**A table of bulk modulus and longitudinal speed of sound for crystals that contain iodine**

We calculated the bulk modulus and longitudinal speed of sound of 13 crystals that contain iodine with PET-OMAD-S, using UPET 0.3.1, and collect the results here.

| crystal | structure | bulk modulus (GPa) | longitudinal speed of sound (km/s) |
|---|---|---|---|
| LiI | zinc blende | 14.6 | 2.2 |
| Li4HI3 | Pm-3m | 23.1 | 3.4 |
| CsNa3I4 | Pm-3m | 12.6 | 2.4 |
| RbPbI3 | cubic perovskite | 16.6 | 2.3 |
| Na4HI3 | Pm-3m | 17.0 | 3.1 |
| CsRbI2 | P4/mmm | 10.1 | 2.1 |
| Na3As2PI2 | Fmm2 | 10.7 | 2.5 |
| AgAuI2 | P3m1 | 39.7 | 2.6 |
| MgScSe2I | I-4m2 | 42.4 | 3.9 |
| LiI | rock salt | 21.7 | 3.1 |
| Ag5IBrCl3 | Imm2 | 49.7 | 3.1 |
| KI | rock salt | 12.2 | 2.5 |
| Ba4I5Cl3 | Pm | 24.1 | 2.8 |

As a rule, the longitudinal speed of sound is higher where the bulk modulus is higher, with some exceptions. Compare LiI (zinc blende) and Na3As2PI2. The bulk modulus is higher for LiI (zinc blende) (14.6 GPa against 10.7 GPa), but the longitudinal speed of sound of LiI (zinc blende) is lower (2.2 km/s against 2.5 km/s), contrary to the trend. Crystals that contain sodium, 3 in this table, average 13.4 GPa in bulk modulus, while the others average 25.4 GPa. Of all the crystals listed, Ag5IBrCl3 has the highest bulk modulus (49.7 GPa) and CsRbI2 the lowest (10.1 GPa).